### Computed formation energy and maximum zone-centre phonon frequency without LO shift of crystals that contain titanium

This table gives computed formation energy and maximum zone-centre phonon frequency without LO shift for 6 crystals that contain titanium. The calculations used PBEsol as implemented in GPAW 26.7.0.

| crystal | structure | formation energy (eV/atom) | max. phonon at Γ, no LO shift (cm⁻¹) |
|---|---|---|---|
| TiMo | Cmmm | -0.0886 | 239.2 |
| TiFe2Sn | Heusler | -0.3618 | 272.6 |
| TiVMnFe | P4mm | -0.3531 | 393.9 |
| Ti3Nb3SiGe2 | P-62m | -0.6597 | 490.1 |
| HfTiO4 | I-4m2 | -3.2846 | 690.7 |
| ZrTiGe2O6 | I4mm | -2.2730 | 836.3 |

TiMo has the highest formation energy in the table, at -0.0886 eV/atom. HfTiO4 has the lowest, at -3.2846 eV/atom. Crystals with a higher maximum zone-centre phonon frequency without LO shift tend to have a lower formation energy. The trend is not strict. An exception appears for TiVMnFe and TiFe2Sn. Their maximum zone-centre phonon frequencies without LO shift are 393.9 cm⁻¹ and 272.6 cm⁻¹, so the maximum zone-centre phonon frequency without LO shift of TiVMnFe is higher. Their formation energies are -0.3531 eV/atom and -0.3618 eV/atom, so the formation energy of TiVMnFe is higher.